## Effective electron mass, static permittivity and volume per atom of crystals that contain oxygen

The values in the table are computed ones: the effective electron mass, static permittivity and volume per atom of 9 crystals that contain oxygen, from r2SCAN+D3(BJ) runs in the unnamed plane-wave code.

| crystal | electron mass (mₑ) | static relative permittivity | volume per atom (Å³) |
|---|---|---|---|
| La2MgHfO6 (R-3) | 2.5 | 71 | 12.9 |
| KNbO3 (R3m) | 0.7 | 39 | 12.9 |
| ThGeO4 (I4_1/a) | 0.7 | 19 | 12.7 |
| ZrGeO4 (I4_1/amd) | 0.7 | 14 | 11.7 |
| Zr3HfO8 (P-42m) | 0.9 | 56 | 11.1 |
| MgTiZnSnO6 (R3) | 1.1 | 16 | 10.7 |
| Mg2GeSnO6 (C2/m) | 0.3 | 17 | 9.9 |
| LiTaO2 (P6_3/mmc) | 1.6 | 14 | 9.3 |
| BSbO4 (I4_1/amd) | 0.3 | 12 | 8.9 |

- Sorted from the highest static permittivity to the lowest static permittivity, the list starts with La2MgHfO6 at 71 and ends with BSbO4 at 12.
- There is a tendency in the table: a larger volume per atom mostly comes with a higher static permittivity.
- The tendency does not hold for ZrGeO4 and Mg2GeSnO6. The volume per atom of ZrGeO4 is larger, 11.7 Å³ compared with 9.9 Å³, but its static permittivity, 14, is lower than that of Mg2GeSnO6, 17.
- ThGeO4 and Zr3HfO8 do not follow the tendency either. With 12.7 Å³ for ThGeO4 and 11.1 Å³ for Zr3HfO8, the volume per atom is larger for ThGeO4, while the static permittivity is lower for ThGeO4, at 19 against 56.